We report calculated minimum direct gap, effective electron mass and formation energy for 8 crystals that contain oxygen. Calculations used PBE in CP2K 2026.2.

| crystal | structure | minimum direct gap (eV) | electron mass (mₑ) | formation energy (eV/atom) |
|---|---|---|---|---|
| Sc2SO2 | I4/mmm | 2.3 | 4.728 | -2.904 |
| CaZr2PbO6 | Pmm2 | 3.3 | 0.855 | -2.831 |
| KBa4P3O | I4/mcm | 1.4 | 0.745 | -1.296 |
| LaLuAl2O6 | Pmma | 4.3 | 0.700 | -3.203 |
| ZnSnO2 | P3m1 | 0.7 | 0.634 | -1.058 |
| Y2SiGeO7 | Pm | 4.2 | 0.513 | -2.843 |
| Zr2TiPb3O9 | Pm | 2.7 | 0.329 | -2.387 |
| Pb2Br2O | Cmmm | 1.5 | 0.173 | -0.909 |

The formation energy ranges from -3.203 eV/atom for LaLuAl2O6 to -0.909 eV/atom for Pb2Br2O. Crystals with a higher formation energy tend to have a smaller minimum direct gap. CaZr2PbO6 deviates from this trend: its formation energy (-2.831 eV/atom) exceeds that of Sc2SO2 (-2.904 eV/atom), yet its minimum direct gap (3.3 eV) is larger than that of Sc2SO2 (2.3 eV).